**Calculated density, mean nearest-neighbour distance and density of states near the Fermi level across crystals that contain tantalum**

Covered here: 13 crystals that contain tantalum, each with its density, mean nearest-neighbour distance and density of states near the Fermi level as calculated by PBEsol in VASP.

| crystal | structure | density (g/cm³) | mean nearest-neighbour distance (Å) | DOS within 0.2 eV of the Fermi level (states/eV per atom) |
|---|---|---|---|---|
| Ta2W4Mo | R-3m | 17.555 | 2.721 | 0.4 |
| Ta5Nb | Pmm2 | 15.378 | 2.690 | 1.0 |
| TaCo3Ru3W | P4mm | 13.693 | 2.575 | 0.9 |
| TiTa4N5 | P-6m2 | 13.378 | 2.195 | 0.3 |
| TaMo3 | P2/m | 12.282 | 2.726 | 0.4 |
| Ta4GeC3 | P-43m | 10.846 | 2.144 | 0.4 |
| TaO2 | P4_2/mnm | 10.093 | 2.008 | 0.4 |
| TaGe2B | R3m | 9.323 | 2.370 | 0.3 |
| TaSi2 | Fddd | 9.130 | 2.544 | 0.3 |
| TaRuO4 | Cmmm | 8.637 | 1.997 | 0.7 |
| Ti2TaGe6 | C222 | 8.446 | 2.646 | 0.3 |
| TiTaAl2 | I4/mmm | 7.350 | 2.799 | 0.6 |
| TiTaSi2 | R-3m | 7.277 | 2.523 | 0.6 |

Among all entries, TiTaAl2 shows the largest mean nearest-neighbour distance (2.799 Å) and TaRuO4 the smallest (1.997 Å). Between density and mean nearest-neighbour distance, the table shows no evident link.